# Computed substitution energy and distance to the site's neighbours of selected point defects in crystals that contain bromine

For 8 point defects in crystals that contain bromine, the substitution energy and distance to the site's neighbours were calculated with PET-OMAD-S using UPET. The results are given in the table.

```
crystal	crystal structure	defect	substitution energy (eV)	mean distance to neighbours (Å)
LiBr	wurtzite	Ag-doped, cell of 36 atoms	2.58	2.6566
CdSbS2Br	C2/m	Na-doped, cell of 30 atoms	-0.58	2.8038
WAsBr	–	Te-doped, sheet, cell of 36 atoms	-0.08	2.7097
CsGeBr3	R3m	Ga-doped, cell of 35 atoms	-0.13	2.7767
NbBr2O	–	In-doped, sheet, cell of 32 atoms	2.38	2.0846
CaMgAsBr	Pmm2	P-doped, cell of 32 atoms	-0.03	2.5798
Cu2SeBr	R3m	S-doped, cell of 28 atoms	0.17	2.1838
Sc2PBr3	P4/mmm	S-doped, cell of 24 atoms	-1.84	2.6969
```

With 2.8038 Å, the distance to the site's neighbours of Na-doped CdSbS2Br is the largest in the set. With 2.0846 Å, that of In-doped NbBr2O is the smallest. For most pairs of crystals in the table, the one with the higher substitution energy has the smaller distance to the site's neighbours. One deviation concerns Ag-doped LiBr and S-doped Cu2SeBr: with 2.58 eV against 0.17 eV, Ag-doped LiBr has the higher substitution energy, yet its distance to the site's neighbours, 2.6566 Å, is larger than the 2.1838 Å of S-doped Cu2SeBr.

Only neutral defects are considered, with the pure elements as reservoirs for the exchanged atoms.